**Computed values of minimum direct gaps for crystals of space group Cmmm that contain oxygen**

The table lists the minimum direct gaps of 7 crystals of space group Cmmm that contain oxygen, calculated with r2SCAN in GPAW 26.7.0. The crystal structures had been relaxed beforehand with PBEsol. Unlike the other columns, the mean atomic mass is taken from the formula, not from the calculations.

<table>
<tr><th>crystal</th><th>mean atomic mass (u)</th><th>minimum direct gap (eV)</th></tr>
<tr><td>TiTeO4</td><td>40</td><td>1.080</td></tr>
<tr><td>TaAsO4</td><td>53</td><td>1.243</td></tr>
<tr><td>NbBiO4</td><td>61</td><td>1.610</td></tr>
<tr><td>GeSnO4</td><td>43</td><td>1.649</td></tr>
<tr><td>ZrGeO4</td><td>38</td><td>1.952</td></tr>
<tr><td>YNbO4</td><td>41</td><td>2.932</td></tr>
<tr><td>MgTa2O6</td><td>54</td><td>3.024</td></tr>
</table>

No crystal here exceeds MgTa2O6 in minimum direct gap, and none falls below TiTeO4. In this table, the mean atomic mass and the minimum direct gap are not related in any clear way.